Crystals of space group Pc that contain selenium: lattice parameter b, volume per atom and lattice parameter c

The table lists lattice parameter b, volume per atom and lattice parameter c for 7 crystals of space group Pc that contain selenium, calculated with MACE-MPA-0 in MACE 0.3.16.

| crystal | b (Å) | volume per atom (Å³) | c (Å) |
|---|---|---|---|
| Fe2GeSeS2 | 5.68 | 14.6 | 5.7842 |
| ZrVSe4 | 6.54 | 21.7 | 6.3000 |
| HfVSe4 | 6.50 | 21.4 | 6.3239 |
| HfTiSe4 | 6.64 | 21.8 | 6.3634 |
| VMoSe4 | 6.28 | 20.5 | 6.3868 |
| ZrHfSe4 | 6.78 | 23.2 | 6.5371 |
| SnSeS | 8.38 | 31.0 | 6.7425 |

The ranking by volume per atom and the ranking by lattice parameter b are identical for all entries. Across the table, the volume per atom ranges from 14.6 Å³ for Fe2GeSeS2 to 31.0 Å³ for SnSeS.